The following table contains calculated electron affinity, ionisation energy and band gap for 13 films with (11-20) faces. All calculations used PBEsol and were run in GPAW. The atomic positions and cell parameters used were those obtained from a previous PBE relaxation.

```
crystal,crystal structure,film,electron affinity (eV),ionisation energy (eV),band gap (eV)
NaYF4(11-20),R-3m,5.9 Å,2.1,8.02,5.88
BN(11-20),wurtzite,3.8 Å,4.0,6.15,2.11
GaAlP2(11-20),R3m,7.8 Å,4.3,5.61,1.29
AlGaIn2P4(11-20),P3m1,10.1 Å,3.9,5.37,1.51
GaInAsP(11-20),P3m1,6.2 Å,4.3,5.37,1.07
GaInAs2(11-20),P3m1,8.4 Å,4.1,5.16,1.11
GaInSb2(11-20),P3m1,4.5 Å,3.8,5.12,1.33
Si5Sn(11-20),P3m1,"4.0 Å, H-capped",3.1,5.08,1.98
SrPbTe2(11-20),R-3m,4.7 Å,2.7,4.88,2.19
MnCdSe2(11-20),R3m,4.3 Å,4.1,4.86,0.80
MnCdS2(11-20),R3m,6.1 Å,4.5,4.72,0.25
ZnHgBiBr(11-20),P3m1,9.4 Å,4.2,4.67,0.49
GeSn(11-20),R-3m,"8.8 Å, H-capped",4.1,4.38,0.29
```

- The values of electron affinity span the interval between 2.1 eV, for NaYF4(11-20), and 4.5 eV, for MnCdS2(11-20).
- There is a general tendency for the band gap to decrease as the electron affinity increases.
- GaAlP2(11-20) and GeSn(11-20) depart from this trend: GaAlP2(11-20) has the larger electron affinity (4.3 eV against 4.1 eV), yet its band gap is larger (1.29 eV against 0.29 eV).